# Calculated minimum direct gap, electron affinity, surface energy and ionisation energy of films that contain tin

Calculated values of the minimum direct gap, electron affinity, surface energy and ionisation energy follow for 11 films that contain tin. The method is PBEsol, and the program is VASP.

| crystal | crystal structure | film | minimum direct gap (eV) | electron affinity (eV) | surface energy (J/m²) | ionisation energy (eV) |
|---|---|---|---|---|---|---|
| SnO2(110) | rutile | 6.7 Å | 1.195 | 6.60 | 1.040 | 7.79 |
| GeSnO4(010) | P2_1/c | 7.0 Å | 1.836 | 6.28 | 1.134 | 8.11 |
| GeSnTe2(010) | Cm | 6.5 Å | 0.510 | 4.25 | 0.433 | 4.51 |
| Sn2Pb3Te4Se(100) | I4mm | 8.9 Å | 0.469 | 4.12 | 0.307 | 4.54 |
| Ge4SnTe4Se(11-20) | R3m | 8.4 Å | 0.628 | 4.11 | 0.339 | 4.64 |
| Ge4SnTe5(010) | Cm | 8.4 Å | 0.504 | 4.09 | 0.329 | 4.56 |
| SrCdSnH2(11-20) | P3m1 | 14.2 Å | 0.663 | 3.89 | 0.597 | 4.13 |
| Na2ZnSnO4(010) | C2/m | 7.9 Å | 0.778 | 3.82 | 1.326 | 4.46 |
| Sn5Se4S(11-20) | R-3m | 4.2 Å | 1.173 | 3.64 | 0.229 | 4.82 |
| MgSnO3(0001) | R-3 | 9.4 Å | 3.162 | 3.11 | 0.991 | 6.15 |
| Ca2SnO4(010) | Pbam | 4.8 Å | 2.709 | 2.29 | 1.347 | 4.78 |

The surface energy ranges from 0.229 J/m² for Sn5Se4S(11-20) to 1.347 J/m² for Ca2SnO4(010). In most cases, a crystal whose surface energy is higher also has a larger minimum direct gap.

An exception: GeSnTe2(010), with a higher surface energy than Sn5Se4S(11-20) (0.433 J/m² against 0.229 J/m²), has a minimum direct gap of 0.510 eV, which is smaller than the 1.173 eV of Sn5Se4S(11-20). With surface energy values of 1.326 J/m² and 1.347 J/m², Na2ZnSnO4(010) and Ca2SnO4(010) are nearly alike in this respect, yet their minimum direct gap is 0.778 eV and 2.709 eV, respectively.